**Calculated surface energy and mean nearest-neighbour distance of films with (100) faces**

In this section I turn to 8 films with (100) faces. Their surface energy and mean nearest-neighbour distance, as listed below, come from calculations with PET-OMAD-S that I carried out in UPET 0.3.1.

```
crystal        crystal structure    film  surface energy (J/m²)  mean nearest-neighbour distance (Å)
GePb2(100)                 I-4m2   9.3 Å                    0.1                               2.8395
ScAg2(100)                I4/mmm   8.9 Å                    1.6                               2.8394
TaMo(100)                   Cmmm  11.2 Å                    3.4                               2.6866
TaV(100)                    Cmmm   6.4 Å                    2.7                               2.5756
TiSi2(100)                  Fddd   4.8 Å                    2.2                               2.4301
YSc2InN4(100)              I-4m2   7.0 Å                    1.1                               2.2169
Al3As2N(100)               I-4m2   7.5 Å                    0.7                               2.1563
Al2O3(100)                  C2/m   5.8 Å                    0.7                               1.7894
```

I have looked for a pattern linking mean nearest-neighbour distance and surface energy in these data and found none that is clear. The mean nearest-neighbour distance hardly distinguishes GePb2(100) from ScAg2(100), being 2.8395 Å and 2.8394 Å respectively. Their surface energy does: 0.1 J/m² for GePb2(100), 1.6 J/m² for ScAg2(100). The highest surface energy in the table belongs to TaMo(100) and the lowest to GePb2(100).